# Calculated maximum atomic spin moment and gap between filled and empty levels for gallium vacancies

For 6 gallium vacancies, the maximum atomic spin moment and gap between filled and empty levels below were calculated with PBEsol in SIESTA 5.4.2. The structures were relaxed beforehand with r2SCAN.

| crystal | crystal structure | defect | max. spin moment of an atom (μB) | gap between filled and empty levels (eV) |
|---|---|---|---|---|
| CsGaS2 | C2/c | Ga vacancy, cell of 31 atoms | 0.464 | 0.35 |
| YGa2N3 | P3m1 | Ga vacancy (site 1 of 2), cell of 23 atoms | 0.800 | 0.18 |
| AlGaO3 | R32 | Ga vacancy, cell of 39 atoms | 0.545 | 0.07 |
| TaGa2SbO8 | Cmmm | Ga vacancy, cell of 23 atoms | 0.755 | 0.02 |
| AlGa2As3 | P3m1 | Ga vacancy (site 1 of 4), cell of 35 atoms | 0.215 | 0.00 |
| GaInN2 | I-42d | Ga vacancy, cell of 31 atoms | 0.586 | 0.00 |

There is no evident relation between gap between filled and empty levels and maximum atomic spin moment in these data.